**Table of change in volume per atom and distance to the site's neighbours for point defects in crystals that contain silicon**

The table lists the change in volume per atom and distance to the site's neighbours of 10 point defects in crystals that contain silicon. All values were calculated with MACE-MPA-0 in MACE.

```
crystal     crystal structure                      defect  change in volume (%)  mean distance to neighbours (Å)
CoNi4Si10                Immm                       5% In                 2.090                            2.659
Si3N4                   I-43d   C-doped, cell of 28 atoms                 1.033                            1.798
SiGe5                  P6_3mc   P-doped, cell of 36 atoms                −0.370                            2.437
TiSi2                    Fddd  Sc-doped, cell of 36 atoms                 1.424                            2.735
Si                       Ia-3   H-doped, cell of 32 atoms                 0.020                            2.398
SiGe                     P3m1  Al-doped, cell of 24 atoms                 1.116                            2.465
VSiC2                    P3m1   P-doped, cell of 48 atoms                −0.698                            1.834
LaCeFe2Si2               P4mm  Ba-doped, cell of 24 atoms                 2.815                            3.307
SiGe5N8                    Cc   C-doped, cell of 28 atoms                 0.508                            1.894
LaSi2                I4_1/amd  Al-doped, cell of 30 atoms                 0.659                            2.441
```

Where the distance to the site's neighbours is larger, the change in volume per atom is usually larger too. P-doped SiGe5 and C-doped Si3N4 form an exception. P-doped SiGe5 has the larger distance to the site's neighbours of the two, with 2.437 Å against 1.798 Å. Its change in volume per atom, however, is smaller, with −0.370 % against 1.033 %. In distance to the site's neighbours, P-doped SiGe5 and Al-doped SiGe hardly differ (2.437 Å and 2.465 Å). In change in volume per atom they differ clearly (−0.370 % and 1.116 %).